## Films that contain carbon compared by work function and density of states near the Fermi level

The work function and density of states near the Fermi level listed here for 15 films that contain carbon are calculated values (PBE, GPAW 26.7.0). All crystal structures had been relaxed with PBEsol before these calculations.

| crystal | crystal structure | film | work function (eV) | DOS within 0.2 eV of the Fermi level (states/eV per atom) |
|---|---|---|---|---|
| Si3Ge3C2(11-20) | P3m1 | 5.0 Å | 4.69 | 0.41 |
| NbGaC2(11-20) | P-3m1 | 8.8 Å | 4.28 | 0.18 |
| ZrWC2(11-20) | P-6m2 | 7.6 Å | 3.42 | 0.52 |
| TaNbC2(11-20) | P-6m2 | 3.7 Å | 3.93 | 0.30 |
| MgBC(11-20) | P-6m2 | 7.1 Å | 3.35 | 0.20 |
| NbC(001) | rock salt | 13.3 Å | 3.66 | 0.33 |
| Ta2VC3(110) | I4/mmm | 8.7 Å | 3.70 | 0.47 |
| Ta2Nb3WC3(11-20) | – | 9 Å, W at the surface | 3.74 | 0.74 |
| Co2C(100) | Pnnm | 8.6 Å | 4.69 | 1.30 |
| HfTiC2(110) | P4/mmm | 4.5 Å | 3.45 | 0.13 |
| WSiC2(11-20) | P3m1 | 7.7 Å | 4.57 | 0.35 |
| HfTiSiC(100) | Pmn2_1 | 6.1 Å | 3.15 | 0.84 |
| LiC6(10-10) | P6/mmm | 7.5 Å | 5.55 | 0.32 |
| NbSiC2(11-20) | R3m | 4.8 Å | 4.25 | 0.26 |
| Si3Ge2C(11-20) | P3m1 | 5.4 Å | 4.75 | 0.40 |

No pattern connecting work function and density of states near the Fermi level emerges from this table. With almost equal work functions, 4.69 eV for Co2C(100) and 4.75 eV for Si3Ge2C(11-20), the two crystals still differ clearly in density of states near the Fermi level: 1.30 states/eV per atom against 0.40 states/eV per atom. The density of states near the Fermi level ranges from 0.13 states/eV per atom for HfTiC2(110) to 1.30 states/eV per atom for Co2C(100).